### Computed band gap, electron affinity and ionisation energy across films that contain oxygen

This table brings together the band gap, electron affinity and ionisation energy of 9 films that contain oxygen. The numbers come from calculations with BLYP in SIESTA. Structural relaxation was done in a separate step with PBEsol, ahead of these calculations.

\begin{tabular}{lrrrrr}
\hline
crystal & crystal structure & film & band gap (eV) & electron affinity (eV) & ionisation energy (eV) \\
\hline
YTaO4(010) & P2/c & 10.8 Å & 4.122 & 3.1 & 7.2 \\
HfO2(110) & I4\_1/amd & 7.0 Å & 3.437 & 2.1 & 5.5 \\
LuYO3(11-20) & P3m1 & 3.6 Å & 3.062 & 1.2 & 4.3 \\
TiO2(100) & C2/m & 11.7 Å & 2.802 & 4.3 & 7.1 \\
ZrTiPb2O6(010) & Amm2 & 16.0 Å & 2.537 & 2.6 & 5.1 \\
Ga2O3(0001) & R-3c & 4.5 Å & 2.409 & 3.6 & 6.0 \\
ScInO3(11-20) & R3c & 5.4 Å & 2.051 & 4.1 & 6.2 \\
NbGaO4(100) & I-4m2 & 5.7 Å & 1.870 & 4.4 & 6.2 \\
Ti2O3(10-11) & R-3c & 4.2 Å & 0.333 & 2.8 & 3.2 \\
\hline
\end{tabular}

There is a general tendency for a higher ionisation energy to come with a larger electron affinity, with some exceptions. Not every crystal fits, though. NbGaO4(100) has an electron affinity of 4.4 eV against 3.1 eV for YTaO4(010), but its ionisation energy, at 6.2 eV, is lower than the 7.2 eV of YTaO4(010). Among these crystals, NbGaO4(100) has the largest electron affinity, at 4.4 eV, while LuYO3(11-20) has the smallest electron affinity, at 1.2 eV.